This brief covers 10 point defects in crystals that contain tin. For each, it gives substitution energy, change in volume per atom and distance to the site's neighbours. The values come from PET-OMat-S calculations run in UPET 0.3.1.

```
crystal,crystal structure,defect,substitution energy (eV),change in volume (%),mean distance to neighbours (Å)
SiSn,P3m1,"Ga-doped, cell of 24 atoms",-0.1,0.4,2.5541
SiGe2Sn3,P3m1,"As-doped, cell of 24 atoms",-0.2,1.4,2.7046
Si5Sn,P-3m1,"B-doped, cell of 36 atoms",0.2,-2.3,2.1994
SnP,rock salt,"Bi-doped, cell of 32 atoms",0.3,1.1,2.8652
Ge5Sn,P3m1,"Mn-doped, cell of 24 atoms",1.1,-3.0,2.4352
Si4SnC5,R3m,"Bi-doped, cell of 40 atoms",4.5,2.9,2.1889
Ge3Sn,P3m1,"P-doped, cell of 36 atoms",0.3,-0.2,2.4938
Sn3PbSe4,Pm-3m,"Cu-doped, cell of 32 atoms",1.4,-2.4,2.8732
TiSnS4,Imma,"Zr-doped, cell of 36 atoms",-3.6,-0.1,2.5686
Nb4Sn3,I4/mmm,"Al-doped, cell of 35 atoms",-0.2,-0.8,3.1576
```

For change in volume per atom, Bi-doped Si4SnC5 leads with 2.9 %. Mn-doped Ge5Sn comes last with −3.0 %. No clear trend links the substitution energy to the change in volume per atom here. The defects carry no charge. The energies assume atoms are exchanged with the pure elements.